**A table of crystals that contain tellurium with elastic constant C12 and volume per atom**

Here are 12 crystals that contain tellurium. We calculated their elastic constant C12 and volume per atom with PBEsol, using the unnamed plane-wave code.

```
crystal,C12 (GPa),volume per atom (Å³)
AgInTe2 (R3m),43,33.1
MgGa2Te4 (I-4),17,31.4
HgZnTe2 (R3m),32,31.1
La2SbTe3 (P4/nmm),57,30.4
Hg4TeSe3 (P3m1),42,30.2
Zn2Cd2Te3Se (P3m1),35,29.5
Zn5HgTe5Se (P3m1),38,28.0
Zn5Te2Se2S (R3m),40,23.9
ZnHgTeS (P4/mmm),57,22.1
Cu4GeTe5 (R-3m),56,20.6
Cu6TeSeS4 (P3m1),79,18.3
TeSO6 (R-3),-9,9.6
```

What about the elastic constant C12 and the volume per atom? In this table I don't see a clear link between them. Compare La2SbTe3 and Cu4GeTe5. The elastic constant C12 is almost the same, 57 GPa and 56 GPa. The volume per atom isn't: 30.4 Å³ against 20.6 Å³. For the volume per atom, the two ends are AgInTe2 at 33.1 Å³ and TeSO6 at 9.6 Å³. There are 4 crystals here that contain sulfur. On average their volume per atom is 18.5 Å³, against 29.3 Å³ for the remaining ones.